For 10 single layers I ran PBE calculations in the unnamed code to get the effective hole mass, electron affinity and effective electron mass. The values are in the table.

| crystal | hole mass (mₑ) | electron affinity (eV) | electron mass (mₑ) |
|---|---|---|---|
| PbSO3 | 4.49 | 2.18 | 0.901 |
| PbSeO3 | 2.59 | 2.42 | 0.945 |
| SiSeS | 0.42 | 3.22 | 0.253 |
| Ge2SeS | 0.33 | 3.36 | 0.275 |
| BiSbTe3 | 0.71 | 4.48 | 0.094 |
| Sc2Sb2Te3SeS2 | 0.64 | 4.64 | 0.438 |
| Bi2Sb2Te3SeS2 | 0.30 | 4.75 | 0.113 |
| BiSbS3 | 0.66 | 5.30 | 0.154 |
| SnSeS | 0.37 | 5.35 | 0.352 |
| Zr3TiS8 | 0.24 | 5.59 | 0.499 |

As a rough rule, a larger effective hole mass comes with a smaller electron affinity in these crystals. BiSbS3 and Ge2SeS do not fit the trend: effective hole mass 0.66 mₑ against 0.33 mₑ, yet electron affinity 5.30 eV against 3.36 eV, so the electron affinity of BiSbS3 is larger. I split the table: the 4 crystals that contain antimony average 4.79 eV in electron affinity, the remaining ones 3.69 eV.